We begin with a table of 8 crystals that contain silicon and their minimum direct gaps. The values come from calculations with HSE06@PBE, carried out in GPAW. The crystal structures were relaxed beforehand with r2SCAN, a different method from the one used for these values. We should keep in mind that the mean atomic mass is taken from the formula. It is not a calculated result.

| crystal | structure | minimum direct gap (eV) | mean atomic mass (u) |
|---|---|---|---|
| SiGeO4 | C2 | 6.3 | 27.5 |
| SiO2 | Pccn | 7.6 | 20.0 |
| HfCd4SiO8 | P2/m | 2.8 | 56.0 |
| SnSiO4 | R-3m | 4.7 | 35.1 |
| Si5SnC6 | R3 | 3.6 | 27.6 |
| KAlSiO4 | P6_3 | 6.5 | 22.6 |
| Zr3Si5C8 | P-4 | 1.2 | 31.9 |
| ZrSiO4 | I4_1/amd | 7.2 | 30.6 |

Crystals with a larger minimum direct gap tend to have a lower mean atomic mass. An exception is ZrSiO4. Its minimum direct gap (7.2 eV) is larger than that of SiGeO4 (6.3 eV), while its mean atomic mass (30.6 u) is higher than that of SiGeO4 (27.5 u). Of all the crystals listed, SiO2 has the largest minimum direct gap, at 7.6 eV. The smallest minimum direct gap belongs to Zr3Si5C8, at 1.2 eV.